## Results for point defects in crystals that contain zinc: change in volume per atom, maximum gap near the Fermi level and distance to the site's neighbours

Below are 9 point defects in crystals that contain zinc with their change in volume per atom, maximum gap near the Fermi level and distance to the site's neighbours. All values were calculated with PBEsol using VASP.

| crystal | crystal structure | defect | change in volume (%) | max. gap near the Fermi level (eV) | mean distance to neighbours (Å) |
|---|---|---|---|---|---|
| ZnS | P6_3mc | Be-doped, cell of 36 atoms | -1.62 | 2.22 | 2.14 |
| MgZnO2 | P3m1 | Y-doped, cell of 36 atoms | 2.93 | 1.30 | 2.15 |
| MgZn3O4 | Pm | 8.33% Al | -0.02 | 1.22 | 1.80 |
| Zn2SeS | P3m1 | 16.7% As, +3% biaxial strain in the (0001) plane | 0.31 | 1.01 | 2.41 |
| ZnSe | wurtzite | Sb-doped, +2% biaxial strain in the (0001) plane, cell of 36 atoms | 0.79 | 0.86 | 2.56 |
| Zn4HgTe5 | I-4 | Cd-doped, cell of 40 atoms | -0.03 | 0.84 | 2.80 |
| ZnGeP2 | I-42d | 25% Au | 0.86 | 0.68 | 2.38 |
| ZnCd3Se4 | P3m1 | 8.33% Al | -0.23 | 0.54 | 2.44 |
| ZnCd5Se6 | R3 | In-doped, cell of 24 atoms | 1.28 | 0.38 | 2.72 |

- Among these, Be-doped ZnS has the largest maximum gap near the Fermi level (2.22 eV) and In-doped ZnCd5Se6 has the smallest maximum gap near the Fermi level (0.38 eV).
- The distance to the site's neighbours and the maximum gap near the Fermi level mostly move in opposite directions, so a larger distance to the site's neighbours usually means a smaller maximum gap near the Fermi level.
- Sb-doped ZnSe doesn't follow this tendency: its distance to the site's neighbours is larger than that of ZnGeP2 with 25% Au (2.56 Å against 2.38 Å), yet its maximum gap near the Fermi level is larger (0.86 eV against 0.68 eV).
- The mean maximum gap near the Fermi level is 0.70 eV across the 4 crystals that contain selenium, compared with 1.25 eV across the others.
- Be-doped ZnS and Y-doped MgZnO2 have nearly the same distance to the site's neighbours (2.14 Å and 2.15 Å), but clearly different values of maximum gap near the Fermi level: 2.22 eV and 1.30 eV.